# Calculated values of minimum direct gaps across crystals of space group P3m1

Using PBE as implemented in VASP 6.6.1, we computed the minimum direct gaps of 14 crystals of space group P3m1. The table below summarizes these values. The crystal structures used here had been relaxed beforehand with a different method, r2SCAN. The mean atomic mass is included for reference and is obtained from the formula alone, not from the calculations.

```
crystal      minimum direct gap (eV)  mean atomic mass (u)
Si3Ge2Sn                       0.221                    58
SiC                            3.096                    20
Al2GaAs3                       1.093                    58
MgCdSeS                        1.727                    62
YScIn2N4                       0.872                    52
Al5BN6                         4.212                    19
SiGe                           0.698                    50
SiSn                           0.356                    73
ZnCd5Se3S3                     0.678                    80
Sc5BN6                         1.963                    27
MgZn8CdSe10                    0.991                    72
AlGa4BN6                       2.481                    33
Si7SnC8                        2.508                    26
Al2BN3                         4.540                    18
```

Crystals with a larger minimum direct gap tend to have a lower mean atomic mass. An exception is MgCdSeS: its minimum direct gap is larger than that of SiGe (1.727 eV against 0.698 eV), yet its mean atomic mass is higher (62 u against 50 u). The 4 crystals that contain boron have a mean minimum direct gap of 3.299 eV, while the others average 1.224 eV. The minimum direct gap ranges from 0.221 eV for Si3Ge2Sn up to 4.540 eV for Al2BN3. It should be kept in mind that the calculations say nothing about whether each of these crystals can actually be made, and some are known only on paper.